Below are the lattice parameter b, Young's modulus and lattice parameter c of 10 crystals of space group Pmmm that contain boron. None of these values is measured: each was calculated with MACE-MPA-0, using MACE.

| crystal | b (Å) | Young's modulus (GPa) | c (Å) |
|---|---|---|---|
| NbAlB4 | 3.337 | 353 | 5.2532 |
| VAlB4 | 3.151 | 387 | 5.1669 |
| NbMnB4 | 3.318 | 388 | 5.2186 |
| HfMoB4 | 3.366 | 451 | 5.3759 |
| ScVB4 | 3.278 | 455 | 5.2911 |
| TaMoB4 | 3.293 | 462 | 5.3379 |
| ScNbB4 | 3.432 | 473 | 5.4168 |
| ScTaB4 | 3.438 | 504 | 5.3853 |
| TiMoB4 | 3.231 | 553 | 5.2738 |
| VMoB4 | 3.143 | 557 | 5.2554 |

On the whole, the lattice parameter b is larger where the lattice parameter c is larger. Compare ScVB4 with NbAlB4: ScVB4 has the larger lattice parameter c (5.2911 Å against 5.2532 Å) but the smaller lattice parameter b (3.278 Å against 3.337 Å). Of the crystals in the table, ScNbB4 has the largest lattice parameter c (5.4168 Å) and VAlB4 the smallest lattice parameter c (5.1669 Å).